Calculated densities of crystals of space group C2/c

Listed: densities of 10 crystals of space group C2/c, computed with PBE in VASP. The mean atomic mass is given by the chemical formula alone and was not calculated.

| crystal | density (g/cm³) | mean atomic mass (u) |
|---|---|---|
| Li | 0.581 | 6.9 |
| Ho2O | 9.802 | 115.3 |
| MoS2 | 4.086 | 53.4 |
| Mo | 9.884 | 96.0 |
| TiTl2Te3 | 7.320 | 139.9 |
| BeH2 | 0.972 | 3.7 |
| Na | 1.005 | 23.0 |
| NaH3 | 0.698 | 6.5 |
| Cu | 8.551 | 63.5 |
| I | 4.106 | 126.9 |

- At 9.884 g/cm³, the density of Mo is the highest in the table. The lowest is that of Li, at 0.581 g/cm³.
- A tendency is seen: as the density rises, the mean atomic mass mostly rises with it.
- Compare Mo (density 9.884 g/cm³, mean atomic mass 96.0 u) with TiTl2Te3 (density 7.320 g/cm³, mean atomic mass 139.9 u). Mo has the higher density, yet the lower mean atomic mass.
- Volume per atom: 31.7 Å³ for TiTl2Te3, 16.1 Å³ for Mo. This accounts for the lower density of TiTl2Te3, even though its atoms are heavier, because density is mean atomic mass divided by volume per atom.
- For MoS2 and I, the density is nearly identical (4.086 g/cm³, 4.106 g/cm³), while the mean atomic mass is clearly different (53.4 u, 126.9 u).